Calculations with PBEsol in GPAW provided the effective electron mass and minimum direct gap of the 8 crystals of three elements in the table. The column of mean atomic masses follows from the formulas and requires no calculation of the crystals.

| crystal | structure | electron mass (mₑ) | minimum direct gap (eV) | mean atomic mass (u) |
|---|---|---|---|---|
| Hf2CO6 | C222 | 0.588 | 4.6 | 51.66 |
| Cs2NaI3 | P-3m1 | 0.317 | 3.6 | 111.58 |
| ZrGe3O8 | C222 | 0.394 | 2.6 | 36.43 |
| NaAgF2 | R-3m | 0.532 | 1.6 | 42.21 |
| Li3AgSe2 | Cmme | 0.407 | 1.4 | 47.77 |
| WSnO5 | Pmn2_1 | 0.645 | 1.1 | 54.65 |
| AuBiO3 | Ama2 | 1.119 | 1.1 | 90.79 |
| Na3Cu5O4 | Cm | 1.055 | 0.9 | 37.56 |

A larger effective electron mass is mostly accompanied by a smaller minimum direct gap in this table. One deviation concerns Hf2CO6 and ZrGe3O8: with 0.588 mₑ against 0.394 mₑ, Hf2CO6 has the larger effective electron mass, yet its minimum direct gap, 4.6 eV, is larger than the 2.6 eV of ZrGe3O8. The largest minimum direct gap in the table is found for Hf2CO6, with 4.6 eV. The smallest minimum direct gap is that of Na3Cu5O4, with 0.9 eV.